### Calculated lattice parameter c, Poisson's ratio and shear modulus of crystals of the NiAs type

Set: 7 crystals of the NiAs type. Quantities: lattice parameter c, Poisson's ratio and shear modulus. Source: LDA calculations in CP2K 2026.2.

| crystal | c (Å) | Poisson's ratio | shear modulus (GPa) |
|---|---|---|---|
| CoBi | 5.22 | 0.288 | 63 |
| HgSe | 6.77 | 0.479 | 3 |
| MnSe | 5.95 | 0.249 | 39 |
| GaN | 5.02 | 0.394 | 53 |
| SiGe | 5.86 | 0.331 | 32 |
| GaAs | 6.29 | 0.381 | 22 |
| MnTe | 6.24 | 0.255 | 30 |

In most cases, where the lattice parameter c is larger, the shear modulus is lower. CoBi goes against this. Its lattice parameter c is larger than that of GaN (5.22 Å against 5.02 Å). Yet its shear modulus is higher (63 GPa against 53 GPa). The shear modulus is highest for CoBi and lowest for HgSe. The two values are 63 GPa and 3 GPa.